The table below collects the lattice parameter a and density for 10 crystals of space group I-42d, computed with SevenNet-0+D3(BJ) in SevenNet 0.13.0. Mean atomic mass is different: there is no calculation behind it, just the chemical formula.

| crystal | a (Å) | mean atomic mass (u) | density (g/cm³) |
|---|---|---|---|
| InAlN2 | 4.74 | 42 | 5.494 |
| SiO2 | 4.92 | 20 | 2.248 |
| AuBS2 | 5.26 | 68 | 7.316 |
| CuBSe2 | 5.27 | 58 | 5.800 |
| GaCuSe2 | 5.59 | 73 | 5.576 |
| AgGaS2 | 5.72 | 60 | 4.727 |
| MgSnP2 | 5.87 | 51 | 3.453 |
| MgGeAs2 | 5.96 | 62 | 4.186 |
| GaCuTe2 | 5.99 | 97 | 6.013 |
| CdGeAs2 | 6.02 | 84 | 5.493 |

If we look down the lattice parameter a column, CdGeAs2 has the largest lattice parameter a, 6.02 Å, while InAlN2 has the smallest lattice parameter a, 4.74 Å. Broadly, crystals with a higher mean atomic mass also have a larger lattice parameter a, though not every pair follows this. Not every pair fits. With 68 u, AuBS2 has a higher mean atomic mass than MgSnP2 (51 u), and still its lattice parameter a of 5.26 Å is smaller than that of MgSnP2, 5.87 Å.